## Elemental crystals, with calculated elastic constant C33, Debye temperature, longitudinal speed of sound and Young's modulus

For 12 elemental crystals, the elastic constant C33, Debye temperature, longitudinal speed of sound and Young's modulus given here were computed at the MACE-MPA-0 level using MACE.

| crystal | structure | C33 (GPa) | elastic Debye temperature (K) | longitudinal speed of sound (km/s) | Young's modulus (GPa) |
|---|---|---|---|---|---|
| Sn | P6_3/mmc | 86.9 | 172.06 | 3.3 | 42.14 |
| Mg | hcp | 72.1 | 381.54 | 6.0 | 48.47 |
| Zn | hcp | 44.2 | 237.57 | 3.4 | 58.82 |
| Al | P6_3/mmc | 117.6 | 399.02 | 6.5 | 67.85 |
| Sc | hcp | 87.9 | 345.51 | 5.0 | 68.74 |
| Cu | hcp | 235.4 | 334.97 | 4.7 | 123.97 |
| Si | P6_3/mmc | 216.9 | 583.53 | 8.3 | 132.26 |
| Ni | hcp | 364.7 | 460.04 | 5.9 | 220.88 |
| Co | hcp | 400.9 | 481.91 | 6.0 | 241.25 |
| Be | hcp | 348.8 | 1376.35 | 13.4 | 315.83 |
| Ru | hcp | 653.2 | 580.18 | 7.3 | 537.46 |
| Os | hcp | 897.9 | 496.28 | 6.1 | 722.33 |

There is a general tendency for the elastic constant C33 to increase along with the Young's modulus, with some departures from it. Zn and Sn run counter to this tendency. Zn has the higher Young's modulus of the two, 58.82 GPa against 42.14 GPa, but a lower elastic constant C33, 44.2 GPa against 86.9 GPa. The highest elastic constant C33 in the table belongs to Os (897.9 GPa), and the lowest to Zn (44.2 GPa).